# Crystals that contain sulfur: density and band gap

Below are 10 crystals that contain sulfur with their density and band gap, calculated with LDA using SIESTA 5.4.2.

\begin{tabular}{lrrr}
\hline
crystal & structure & density (g/cm³) & band gap (eV) \\
\hline
Mg5TeSe2S2 & R3m & 3.04 & 1.280 \\
SnS2 & R-3m & 4.52 & 0.534 \\
Zn4TeS3 & Cm & 4.78 & 0.985 \\
SnS & Pnma & 5.42 & 0.517 \\
HfS3 & P2\_1/m & 5.99 & 0.762 \\
Sn4TeSe2S & Pmm2 & 6.13 & 0.000 \\
Cu2TeS & P4mm & 6.66 & 0.000 \\
Cd4SnTe2S3 & I4mm & 6.71 & 0.000 \\
Hg2TeS & P4/mmm & 9.96 & 0.000 \\
Hg2TeS & R-3m & 10.09 & 0.000 \\
\hline
\end{tabular}

On the whole, the band gap drops as the density rises, though not in every case. Zn4TeS3 and SnS2 go against this. Zn4TeS3 has the higher density (4.78 g/cm³ against 4.52 g/cm³), yet its band gap is larger (0.985 eV against 0.534 eV).